For 19 crystals that contain cobalt, the table gives the volume per atom and density as calculated with PBEsol in Quantum ESPRESSO.

```json
[
  {"crystal": "Al3CoCu", "structure": "P3m1", "volume per atom (Å³)": 13.781, "density (g/cm³)": 4.902},
  {"crystal": "CoSi", "structure": "P6_3/mmc", "volume per atom (Å³)": 14.382, "density (g/cm³)": 5.024},
  {"crystal": "BaCoS2", "structure": "P4/nmm", "volume per atom (Å³)": 20.196, "density (g/cm³)": 5.352},
  {"crystal": "Co2Ni2WSi7", "structure": "R3m", "volume per atom (Å³)": 13.091, "density (g/cm³)": 6.508},
  {"crystal": "CoRh2O4", "structure": "spinel", "volume per atom (Å³)": 10.730, "density (g/cm³)": 7.268},
  {"crystal": "VCoGe", "structure": "half-Heusler", "volume per atom (Å³)": 13.473, "density (g/cm³)": 7.498},
  {"crystal": "MnCoSe", "structure": "half-Heusler", "volume per atom (Å³)": 14.067, "density (g/cm³)": 7.588},
  {"crystal": "FeCoNi2B2", "structure": "Fmm2", "volume per atom (Å³)": 8.518, "density (g/cm³)": 8.245},
  {"crystal": "MnFeCo2", "structure": "Imm2", "volume per atom (Å³)": 11.151, "density (g/cm³)": 8.512},
  {"crystal": "CoRuSiGe", "structure": "P2_1", "volume per atom (Å³)": 12.514, "density (g/cm³)": 8.649},
  {"crystal": "CoAuSn8", "structure": "C222", "volume per atom (Å³)": 23.083, "density (g/cm³)": 8.673},
  {"crystal": "FeCo", "structure": "Cmme", "volume per atom (Å³)": 10.908, "density (g/cm³)": 8.736},
  {"crystal": "NbCo", "structure": "CsCl type", "volume per atom (Å³)": 14.063, "density (g/cm³)": 8.965},
  {"crystal": "CoMoGe2", "structure": "P2_1", "volume per atom (Å³)": 13.738, "density (g/cm³)": 9.070},
  {"crystal": "CoPd", "structure": "C2/m", "volume per atom (Å³)": 12.742, "density (g/cm³)": 10.775},
  {"crystal": "Co2NiRu3", "structure": "P-3m1", "volume per atom (Å³)": 11.989, "density (g/cm³)": 11.075},
  {"crystal": "CoPdPt2Si2Ge2", "structure": "I4mm", "volume per atom (Å³)": 14.097, "density (g/cm³)": 11.146},
  {"crystal": "CoPt3Si4", "structure": "Pm", "volume per atom (Å³)": 13.917, "density (g/cm³)": 11.283},
  {"crystal": "CoPt3B4", "structure": "Pm", "volume per atom (Å³)": 10.455, "density (g/cm³)": 13.647}
]
```

The volume per atom ranges from 8.518 Å³ for FeCoNi2B2 to 23.083 Å³ for CoAuSn8. Between density and volume per atom, the values in the table reveal no clear connection.

The density equals the mean atomic mass divided by the volume per atom. With the mass in u and the volume in Å³, multiplying the quotient by 1.6605 gives the density in g/cm³. CoRuSiGe and CoAuSn8 have nearly the same density, 8.649 g/cm³ and 8.673 g/cm³, but clearly different volume per atom: 12.514 Å³ against 23.083 Å³. Taking the 3 crystals that contain iron as a group, their mean volume per atom is 10.192 Å³, against 14.145 Å³ for all others.